### Computed values for crystals of space group Cm that contain phosphorus: mean nearest-neighbour distance and shear modulus

The table below covers 15 crystals of space group Cm that contain phosphorus. For each one it gives the mean nearest-neighbour distance and shear modulus as I computed them with PET-OMAD-S in UPET 0.3.1.

```json
[
  {"crystal": "Ba3Pd6SbAs2P3", "mean nearest-neighbour distance (Å)": 2.65, "shear modulus (GPa)": 28},
  {"crystal": "Nb2As3P", "mean nearest-neighbour distance (Å)": 2.57, "shear modulus (GPa)": 73},
  {"crystal": "Nb2AsP", "mean nearest-neighbour distance (Å)": 2.54, "shear modulus (GPa)": 85},
  {"crystal": "AlGa2In3As3P3", "mean nearest-neighbour distance (Å)": 2.47, "shear modulus (GPa)": 30},
  {"crystal": "Al3Ga2Sb2As2P", "mean nearest-neighbour distance (Å)": 2.46, "shear modulus (GPa)": 32},
  {"crystal": "Ga4SbAs2P", "mean nearest-neighbour distance (Å)": 2.43, "shear modulus (GPa)": 36},
  {"crystal": "Al2Ga3As3P2", "mean nearest-neighbour distance (Å)": 2.40, "shear modulus (GPa)": 39},
  {"crystal": "Ca2AsP5", "mean nearest-neighbour distance (Å)": 2.39, "shear modulus (GPa)": 22},
  {"crystal": "Al5AsP4", "mean nearest-neighbour distance (Å)": 2.38, "shear modulus (GPa)": 41},
  {"crystal": "Ta4Nb2AsPC4", "mean nearest-neighbour distance (Å)": 2.20, "shear modulus (GPa)": 72},
  {"crystal": "Al2PN", "mean nearest-neighbour distance (Å)": 2.03, "shear modulus (GPa)": 60},
  {"crystal": "B3SbAsP", "mean nearest-neighbour distance (Å)": 2.02, "shear modulus (GPa)": 98},
  {"crystal": "AlB5P6", "mean nearest-neighbour distance (Å)": 1.99, "shear modulus (GPa)": 103},
  {"crystal": "B4P3N", "mean nearest-neighbour distance (Å)": 1.78, "shear modulus (GPa)": 145},
  {"crystal": "B2PN", "mean nearest-neighbour distance (Å)": 1.69, "shear modulus (GPa)": 178}
]
```

The shear modulus and the mean nearest-neighbour distance run against each other fairly well: a higher shear modulus mostly means a smaller mean nearest-neighbour distance, with some exceptions. It doesn't hold for every pair. For Nb2As3P I get a shear modulus of 73 GPa and a mean nearest-neighbour distance of 2.57 Å, for Ca2AsP5 a shear modulus of 22 GPa and a mean nearest-neighbour distance of 2.39 Å, so Nb2As3P has the higher shear modulus but its mean nearest-neighbour distance is larger. Of all the entries, Ba3Pd6SbAs2P3 comes out with the largest mean nearest-neighbour distance (2.65 Å), while the smallest mean nearest-neighbour distance belongs to B2PN (1.69 Å).